# Maximum atomic spin moments of crystals of two elements

Using SIESTA at the PBEsol level, the maximum atomic spin moments were computed for 8 crystals of two elements, and the table below reports them. A prior relaxation with r2SCAN provided the crystal structures on which these calculations are based. The mean atomic mass is not a calculated result. It follows directly from the chemical formula.

| crystal | structure | max. spin moment of an atom (μB) | mean atomic mass (u) |
|---|---|---|---|
| V3Cu | Pm-3n | 0.00 | 54 |
| NiAg9 | P-6m2 | 0.32 | 103 |
| HfCo | CsCl type | 0.79 | 119 |
| CoS2 | Pa-3 | 0.84 | 41 |
| MnS2 | Pa-3 | 1.16 | 40 |
| CoPt7 | Fm-3m | 2.13 | 178 |
| FeSb | P6/mmm | 2.35 | 89 |
| Mn3Pb | Cu3Au type | 3.72 | 93 |

The largest maximum atomic spin moment in this set belongs to Mn3Pb (3.72 μB), and the smallest maximum atomic spin moment belongs to V3Cu (0.00 μB). No clear connection between the maximum atomic spin moment and the mean atomic mass can be seen in these results.